Minimum direct gaps across crystals of space group I-4m2

For this table we took 11 crystals of space group I-4m2 and ran HSE06 calculations in the unnamed code to get their minimum direct gaps. We did not relax the structures in these runs. That had been done beforehand with PBE. The mean atomic mass was simply worked out from each formula and was not part of the calculated results.

```
crystal     minimum direct gap (eV)  mean atomic mass (u)
GaIn4As5                      0.207                 90.36
LuAgSO                        2.345                 82.72
GaIn4As2P3                    0.822                 77.18
LaAgSO                        2.620                 73.71
GaIn4P5                       1.351                 68.39
Si4Ge5Sn                      0.794                 59.42
ScAgSO                        1.992                 50.22
Y2ScInN4                      1.878                 49.20
Si9Sn                         0.827                 37.15
Si9Ge                         1.105                 32.54
Si4SnC5                       2.087                 29.11
```

We looked for a link between mean atomic mass and minimum direct gap and, for these crystals, did not find a clear one. The largest minimum direct gap in the table belonged to LaAgSO (2.620 eV), and the smallest minimum direct gap belonged to GaIn4As5 (0.207 eV).